**Distance to the site's neighbours and change in volume per atom of point defects in crystals that contain carbon**

This table collects distance to the site's neighbours and change in volume per atom for 8 point defects in crystals that contain carbon, each calculated with SevenNet-l3i5 in SevenNet.

| crystal | crystal structure | defect | mean distance to neighbours (Å) | change in volume (%) |
|---|---|---|---|---|
| Si3Ge2Sn2C3 | R3m | As-doped, cell of 40 atoms | 1.98 | −1.099 |
| Si3SnC4 | P3m1 | N-doped, cell of 32 atoms | 2.05 | −0.466 |
| GeC | P3m1 | 5% Sb | 2.12 | 1.731 |
| Hf5C2N3 | R-3m | B-doped, cell of 30 atoms | 2.33 | 0.757 |
| Zr2CN | Pmmm | O-doped, +3% biaxial strain in the (100) plane, cell of 32 atoms | 2.41 | −0.199 |
| Y2CO | R-3m | F-doped, cell of 28 atoms | 2.60 | 0.766 |
| Zr2SnC | P6_3/mmc | 25% Ga | 3.16 | −1.551 |
| Hf2SnC | P6_3/mmc | 12.5% Pb | 3.23 | 0.436 |

Distance to the site's neighbours ranges from 1.98 Å for As-doped Si3Ge2Sn2C3 up to 3.23 Å for Hf2SnC with 12.5% Pb. Sorting the table by change in volume per atom leaves the distance to the site's neighbours without any clear pattern.